# Computed formation energy and product of resistivity and mean free path across crystals that contain boron

Below are 13 crystals that contain boron with their formation energy and product of resistivity and mean free path, as calculated using the unnamed plane-wave code with PBEsol.

```
crystal	structure	formation energy (eV/atom)	resistivity × mean free path (×10⁻¹⁶ Ω m²)
Ag2BC2	I4/mmm	1.2161	12.305
Pd2BC2	I4/mmm	0.8305	11.475
LaAu2B2	I4/mmm	-0.1193	15.030
Rh2B	Pnnm	-0.2651	9.800
Ni2B	I4/mcm	-0.3522	7.821
LaCo2B2	I4/mmm	-0.5177	13.761
TiTaB2	P4/mmm	-0.5577	9.046
HfNbB2	R-3m	-0.5644	9.550
Zr2BC	P-3m1	-0.6016	11.686
Sc2BC2	I4/mmm	-0.6251	14.770
LaIr3B2	P6/mmm	-0.6513	16.490
TaB2	I4_1/amd	-0.7047	6.068
Hf2BC	R-3m	-0.7274	10.495
```

Product of resistivity and mean free path ranges from 6.068 ×10⁻¹⁶ Ω m² for TaB2 up to 16.490 ×10⁻¹⁶ Ω m² for LaIr3B2. Across these crystals, product of resistivity and mean free path shows no clear dependence on formation energy.